For 10 crystals of space group Pmm2, the density and volume per atom were calculated with PBE, using VASP. The results are gathered in the table below. The column with the mean atomic mass is not calculated. Its values follow from the formula of each crystal.

| crystal | density (g/cm³) | volume per atom (Å³) | mean atomic mass (u) |
|---|---|---|---|
| CdHgTeS | 6.3 | 31.20 | 118.2 |
| In2Au2SbAs2P | 7.1 | 27.18 | 115.8 |
| CaCdSbI | 3.7 | 44.96 | 100.3 |
| Al3InSb4 | 4.5 | 31.66 | 85.4 |
| Cd4SeS3 | 4.8 | 26.98 | 78.1 |
| SiGe7 | 4.8 | 23.34 | 67.1 |
| ZrCrCu6 | 7.9 | 13.71 | 65.6 |
| TiVGe2 | 6.6 | 15.40 | 61.0 |
| GeSn3O8 | 6.5 | 11.92 | 46.4 |
| Zr2HfTiO8 | 6.7 | 11.13 | 44.7 |

Crystals with a larger volume per atom tend to have a lower density. An exception is In2Au2SbAs2P. Its volume per atom (27.18 Å³) is larger than that of GeSn3O8 (11.92 Å³), while its density (7.1 g/cm³) is higher than that of GeSn3O8 (6.5 g/cm³). The mean atomic mass of In2Au2SbAs2P is 115.8 u, while that of GeSn3O8 is 46.4 u. Because density is mean atomic mass over volume per atom, this larger mass is what makes In2Au2SbAs2P the denser of the two, despite its larger volume per atom. A further exception is ZrCrCu6 compared with Zr2HfTiO8: its volume per atom is larger (13.71 Å³ against 11.13 Å³), yet its density is higher (7.9 g/cm³ against 6.7 g/cm³). Why is ZrCrCu6 the denser crystal when its volume per atom is larger? Density equals the mean atomic mass divided by the volume per atom, and the atoms of ZrCrCu6 are heavier on average: 65.6 u compared with 44.7 u for Zr2HfTiO8. That accounts for it.

With PBE, calculated volumes are usually a little too large, so the densities come out a little too low.